This table holds the minimum direct gaps for 10 crystals that contain oxygen. None of it is measured: the numbers were computed with LDA, using SIESTA 5.4.2. The atomic positions and cell shapes used here were obtained earlier with PBE. Keep in mind that the mean atomic mass is fixed by the formula and is not an output of the calculations.

| crystal | structure | mean atomic mass (u) | minimum direct gap (eV) |
|---|---|---|---|
| ZrSiO4 | P-42_1m | 30.6 | 2.455 |
| Al2GaInO6 | P-3m1 | 33.5 | 2.527 |
| SnSiO4 | P2_1 | 35.1 | 2.754 |
| Na2TaAsO6 | R-3 | 39.8 | 2.217 |
| TaAlO4 | I4_1md | 45.3 | 2.319 |
| Zn3CdO4 | P-4m2 | 46.6 | 0.329 |
| Sr2HfTiO6 | Fm-3m | 49.8 | 2.351 |
| ZrHfO4 | P-4m2 | 55.6 | 4.182 |
| YTaO4 | P2/c | 55.6 | 4.273 |
| Ba3ZrSn2O9 | P-3m1 | 59.0 | 2.347 |

Knowing the minimum direct gap of a crystal here does not tell you much about its mean atomic mass. The minimum direct gap ranges from 0.329 eV for Zn3CdO4 up to 4.273 eV for YTaO4. These results do not show whether all the crystals here can be made. Some of them exist only on paper.